For 10 crystals of three elements, we calculated the formation energy and maximum atomic spin moment with PBEsol, using SIESTA, and collect the results in the following table. The mean atomic mass is given for reference. It depends only on the formula and was not computed.

\begin{tabular}{lrrr}
\hline
crystal & formation energy (eV/atom) & mean atomic mass (u) & max. spin moment of an atom (μB) \\
\hline
CoNiPt2 (Cmmm) & -0.08 & 126.95 & 1.885 \\
Co2AuSn (P4/mmm) & 0.15 & 108.39 & 0.634 \\
Fe2Co5Ni (P4/mmm) & 0.03 & 58.13 & 2.445 \\
MnCoNi2 (Pmmm) & 0.00 & 57.81 & 2.917 \\
FeAgO2 (C2/m) & -0.88 & 48.93 & 1.497 \\
Fe3NiB2 (Fmm2) & -0.37 & 41.31 & 2.082 \\
Zn5CuO6 (P3m1) & -1.36 & 40.54 & 0.000 \\
ZnCoO2 (P3m1) & -1.05 & 39.08 & 2.554 \\
SrNi2O6 (P-31m) & -1.24 & 33.44 & 0.293 \\
VGeO4 (I4\_1md) & -2.06 & 31.26 & 0.965 \\
\hline
\end{tabular}

In most cases, a higher mean atomic mass goes together with a higher formation energy. CoNiPt2 is an exception to this trend: its mean atomic mass is higher than that of Fe2Co5Ni (126.95 u against 58.13 u), yet its formation energy is lower (-0.08 eV/atom against 0.03 eV/atom).